## Crystals that contain gallium: calculated effective electron mass and effective hole mass

The following table reports calculated effective electron mass and effective hole mass for 12 crystals that contain gallium, obtained with r2SCAN in the unnamed code.

| crystal | electron mass (mₑ) | hole mass (mₑ) |
|---|---|---|
| Sc3GaN4 (P-43m) | 0.364 | 2.430 |
| YScGaN3 (Imm2) | 0.387 | 0.513 |
| GaBiO3 (I4/mcm) | 0.264 | 1.536 |
| AlGa2In3As2P4 (Cm) | 0.099 | 0.193 |
| Sc3AlGaN5 (Cmcm) | 0.281 | 0.349 |
| ScAl2GaO6 (P-3m1) | 0.455 | 0.899 |
| Sc5GaN6 (P-3m1) | 0.330 | 0.594 |
| Al3Ga2InP6 (P31m) | 0.314 | 0.335 |
| Ga4SbAs2P (Cm) | 0.064 | 0.116 |
| YSc2Ga2N5 (R-3m) | 0.431 | 0.658 |
| Ga5InP6 (P3m1) | 0.194 | 0.339 |
| Ga5In3N8 (P3m1) | 0.109 | 0.454 |

For the majority of entries, a crystal whose effective electron mass is larger than that of another also has a larger effective hole mass. For YScGaN3 and GaBiO3 the trend is reversed: YScGaN3 has the larger effective electron mass of the two (0.387 mₑ against 0.264 mₑ), while its effective hole mass is smaller (0.513 mₑ against 1.536 mₑ). A further exception concerns Al3Ga2InP6 and Ga5In3N8: Al3Ga2InP6 has the larger effective electron mass (0.314 mₑ against 0.109 mₑ), yet its effective hole mass of 0.335 mₑ is smaller than the 0.454 mₑ found for Ga5In3N8. The largest effective electron mass in the table belongs to ScAl2GaO6 (0.455 mₑ) and the smallest effective electron mass to Ga4SbAs2P (0.064 mₑ).